### Lattice parameter a and density of crystals of space group P4/mmm that contain arsenic

We calculated the lattice parameter a and density of 8 crystals of space group P4/mmm that contain arsenic with TPSS, using VASP, and the results are collected in the table. The mean atomic mass comes straight from the formula and is not an outcome of the calculations.

```
crystal    a (Å)  mean atomic mass (u)  density (g/cm³)
In2SbAs    4.194                   107             6.81
RbZn4As3   4.134                    71             5.39
Al2SbAs    3.916                    63             4.92
Sc5GaAs6   3.842                    62             5.01
Li5HfAs2N  5.638                    42             4.62
Li5MoAs2N  5.557                    33             3.97
Li5ZrAs2N  5.672                    32             3.47
Li5TiAs2N  5.564                    27             3.28
```

The lattice parameter a and the density tend to run against each other. Where the lattice parameter a is larger, the density is mostly lower. One exception is In2SbAs compared with Al2SbAs. Although the lattice parameter a of In2SbAs is larger, at 4.194 Å against 3.916 Å, its density of 6.81 g/cm³ is higher than the 4.92 g/cm³ of Al2SbAs.

By lattice parameter a alone, In2SbAs (4.194 Å) and RbZn4As3 (4.134 Å) are hard to tell apart. Their densities, 6.81 g/cm³ and 5.39 g/cm³, are clearly different. The lattice parameter a spans from 3.842 Å for Sc5GaAs6 up to 5.672 Å for Li5ZrAs2N.